## Electron affinity and band gap for films with (11-20) faces that contain silicon

Listed below are 15 films with (11-20) faces that contain silicon with their electron affinity and band gap. All values were calculated with LDA, using GPAW 26.7.0.

| crystal | crystal structure | film | electron affinity (eV) | band gap (eV) |
|---|---|---|---|---|
| Si2Ge2SnC(11-20) | P3m1 | 3.8 Å | 4.521 | 0.591 |
| Si3GeSnC3(11-20) | P3m1 | 6.7 Å | 4.425 | 0.370 |
| HfSiC2(11-20) | P3m1 | 5.0 Å | 3.485 | 0.450 |
| Si3Ge(11-20) | P3m1 | 5.8 Å, H-capped | 3.248 | 2.018 |
| Si2Ge3Sn(11-20) | P3m1 | 4.0 Å, H-capped | 2.929 | 2.045 |
| Y2Ni2SiTe(11-20) | R3m | 8.6 Å | 3.308 | 0.176 |
| SiGe3(11-20) | R3m | 5.9 Å, H-capped | 3.412 | 1.332 |
| Si3Ge2C(11-20) | P3m1 | 3.6 Å | 4.572 | 0.555 |
| Si2Ge5C(11-20) | P3m1 | 9.4 Å | 4.669 | 0.151 |
| Si(11-20) | P6_3/mmc | 11.4 Å, H-capped | 3.720 | 1.017 |
| Si2GeSnC2(11-20) | P3m1 | 3.5 Å | 4.329 | 0.586 |
| In2SiS(11-20) | R3m | 4.3 Å | 4.037 | 1.323 |
| SiGeSn2(11-20) | R3m | 4.2 Å, H-capped | 3.472 | 1.634 |
| SiGe2Sn(11-20) | P3m1 | 4.1 Å, H-capped | 3.098 | 2.480 |
| Si2GeC(11-20) | P3m1 | 3.4 Å | 4.451 | 0.614 |

- Of the crystals listed, Si2Ge5C(11-20) has the largest electron affinity (4.669 eV). The smallest belongs to Si2Ge3Sn(11-20) (2.929 eV).
- As a rule, though with exceptions, a crystal with a larger electron affinity here has a smaller band gap.
- Not every pair follows the tendency. Si2GeC(11-20) has a larger electron affinity than Y2Ni2SiTe(11-20) (4.451 eV and 3.308 eV), but its band gap is larger (0.614 eV and 0.176 eV).
- HfSiC2(11-20) (3.485 eV) and SiGeSn2(11-20) (3.472 eV) are close in electron affinity, yet their band gap values, 0.450 eV and 1.634 eV, differ clearly.
- Mean electron affinity: 4.350 eV for the 7 crystals that contain carbon, 3.403 eV for the rest.